**Mean nearest-neighbour distance, formation energy and density of crystals of space group P-6m2**

The following table gives the mean nearest-neighbour distance, formation energy and density of 11 crystals of space group P-6m2, as calculated with MACE-MPA-0 in MACE.

```
crystal     mean nearest-neighbour distance (Å)  formation energy (eV/atom)  density (g/cm³)
Si5C                                     2.1433                        0.26             2.48
Co3Si2                                   2.2719                       −0.35             6.46
Zr3HfN4                                  2.2883                       −1.72             8.71
YNbN2                                    2.2907                       −1.34             6.99
LaDyRu6B3C                               2.3259                       −0.36             9.79
ZrHfWC                                   2.4124                       −0.28            11.89
BaSrNi2S6                                2.4746                       −0.89             4.27
Al3Cu3Rh2                                2.4756                       −0.39             6.77
TaCo6Mo                                  2.4964                       −0.13            11.02
Al3Rh                                    2.5825                       −0.41             5.09
Mg4CuAs3                                 2.6723                       −0.25             3.70
```

No clear relation between the formation energy and the density was evident in this table.